Table of mean nearest-neighbour distance and band gap for sheets that contain iodine

Calculations with LDA in VASP 6.6.1 give the mean nearest-neighbour distance and band gap listed below for 10 sheets that contain iodine.

\begin{tabular}{lrrr}
\hline
crystal & form & mean nearest-neighbour distance (Å) & band gap (eV) \\
\hline
CdI2 & 2 layers & 2.9442 & 2.17 \\
CuI & 2 layers & 2.5429 & 1.85 \\
NbIN & single layer & 2.3237 & 0.00 \\
PbI2 & single layer & 3.1820 & 2.37 \\
SrSnI2F2 & single layer & 2.7295 & 2.17 \\
HgI2 & single layer & 2.7789 & 1.88 \\
VIN & single layer & 2.2094 & 0.00 \\
TaIN & single layer & 2.3236 & 0.00 \\
YCI & single layer & 2.2243 & 0.00 \\
WMoAs2I2 & single layer & 2.6133 & 0.00 \\
\hline
\end{tabular}

The band gap broadly follows the mean nearest-neighbour distance: where the mean nearest-neighbour distance is larger, the band gap is mostly larger too. An exception is found in HgI2 and SrSnI2F2: although the mean nearest-neighbour distance of HgI2 is larger (2.7789 Å against 2.7295 Å), its band gap is smaller than that of SrSnI2F2 (1.88 eV against 2.17 eV). The mean nearest-neighbour distance is largest for PbI2, at 3.1820 Å, and smallest for VIN, at 2.2094 Å.